The table lists band gap and density for 10 crystals of four elements, all calculated with r2SCAN in VASP 6.6.1.

```
crystal      structure  band gap (eV)  density (g/cm³)
Ba2ScNbS6        Fm-3m           0.34              4.2
Cs2ZrI3Br3         R3m           2.32              4.3
ZnIn2SnP4         Pmm2           0.69              4.6
Ca2ZrSnO6        Fm-3m           4.53              4.8
ZnCd3Te3Se        Amm2           1.08              5.6
InAgTeSe            Cc           0.43              5.8
Ti2NiPd3Ge3       Amm2           0.00              8.4
ZrW3Si4Ge           Cm           0.00             10.2
Hf2Nb3C2N3        Imm2           0.00             10.3
IrRuSiGe          P2_1           0.00             11.4
```

The density broadly runs against the band gap: a larger band gap usually comes with a lower density. The trend fails for Ca2ZrSnO6 and Ba2ScNbS6. Although the band gap of Ca2ZrSnO6 is larger (4.53 eV, against 0.34 eV), its density is higher, at 4.8 g/cm³ against 4.2 g/cm³. Range of density: from 4.2 g/cm³ for Ba2ScNbS6 up to 11.4 g/cm³ for IrRuSiGe.